## Calculated maximum shift of a host atom and defect formation energy for point defects in crystals that contain lithium

Below are 16 point defects in crystals that contain lithium with their maximum shift of a host atom and defect formation energy. Each value was calculated in UPET 0.3.1 with PET-MAD-S 1.6.

```json
[
  {"crystal": "LiAl2Pt", "crystal structure": "Heusler", "defect": "Al-on-Li antisite, cell of 32 atoms", "max. shift of a host atom (Å)": 0.1, "defect formation energy (eV)": 1.7},
  {"crystal": "Na2Li4InSb", "crystal structure": "R-3m", "defect": "Sb-on-Li antisite (next to 3 In, 6 Li, 4 Na and 1 Sb), cell of 32 atoms", "max. shift of a host atom (Å)": 0.6, "defect formation energy (eV)": -0.6},
  {"crystal": "Li2IrOsO6", "crystal structure": "R-3", "defect": "Ir vacancy, cell of 39 atoms", "max. shift of a host atom (Å)": 1.3, "defect formation energy (eV)": 1.7},
  {"crystal": "Li3In", "crystal structure": "I4/mmm", "defect": "In vacancy, cell of 31 atoms", "max. shift of a host atom (Å)": 0.1, "defect formation energy (eV)": 0.3},
  {"crystal": "LiMg3Ag4", "crystal structure": "Im-3m", "defect": "Ag-on-Mg antisite, cell of 32 atoms", "max. shift of a host atom (Å)": 0.0, "defect formation energy (eV)": 0.5},
  {"crystal": "Li2InPd", "crystal structure": "F-43m", "defect": "Li vacancy (next to 4 In and 4 Li), cell of 31 atoms", "max. shift of a host atom (Å)": 0.2, "defect formation energy (eV)": 0.8},
  {"crystal": "LiNbSO", "crystal structure": "Pmm2", "defect": "S vacancy, cell of 31 atoms", "max. shift of a host atom (Å)": 1.5, "defect formation energy (eV)": 2.0},
  {"crystal": "Li", "crystal structure": "R-3m", "defect": "Li vacancy (site 1 of 2), cell of 47 atoms", "max. shift of a host atom (Å)": 0.1, "defect formation energy (eV)": 0.6},
  {"crystal": "LiAgIr2O6", "crystal structure": "R3", "defect": "Ag-on-Li antisite, cell of 40 atoms", "max. shift of a host atom (Å)": 0.2, "defect formation energy (eV)": 3.7},
  {"crystal": "LiIn2Pt", "crystal structure": "Heusler", "defect": "Pt-on-In antisite, cell of 32 atoms", "max. shift of a host atom (Å)": 0.2, "defect formation energy (eV)": 0.2},
  {"crystal": "LiAg3O2", "crystal structure": "Ibam", "defect": "Ag vacancy (4-fold site), cell of 23 atoms", "max. shift of a host atom (Å)": 0.3, "defect formation energy (eV)": 1.0},
  {"crystal": "LiPd", "crystal structure": "WC type", "defect": "Li vacancy, cell of 35 atoms", "max. shift of a host atom (Å)": 0.1, "defect formation energy (eV)": 1.4},
  {"crystal": "Li3Cd", "crystal structure": "Fm-3m", "defect": "Li-on-Cd antisite, cell of 32 atoms", "max. shift of a host atom (Å)": 0.1, "defect formation energy (eV)": 0.0},
  {"crystal": "Li2AlPd", "crystal structure": "F-43m", "defect": "Pd-on-Al antisite, cell of 32 atoms", "max. shift of a host atom (Å)": 0.1, "defect formation energy (eV)": 0.5},
  {"crystal": "CaLiMg2", "crystal structure": "P4/mmm", "defect": "B interstitial, cell of 33 atoms", "max. shift of a host atom (Å)": 0.1, "defect formation energy (eV)": 1.2},
  {"crystal": "LiBe2", "crystal structure": "cubic Laves", "defect": "Be vacancy, cell of 47 atoms", "max. shift of a host atom (Å)": 0.0, "defect formation energy (eV)": 1.3}
]
```

The maximum shift of a host atom does not follow the defect formation energy in any clear way in these data. Of the crystals listed, 4 contain oxygen. On average their defect formation energy is 2.1 eV. The other crystals average 0.7 eV. Among these crystals, the defect formation energy of the Ag-on-Li antisite in LiAgIr2O6 is highest, at 3.7 eV. The defect formation energy of the Sb-on-Li antisite in Na2Li4InSb is lowest, at -0.6 eV.

Only neutral defects are included. The energies assume exchange of atoms with the pure elements.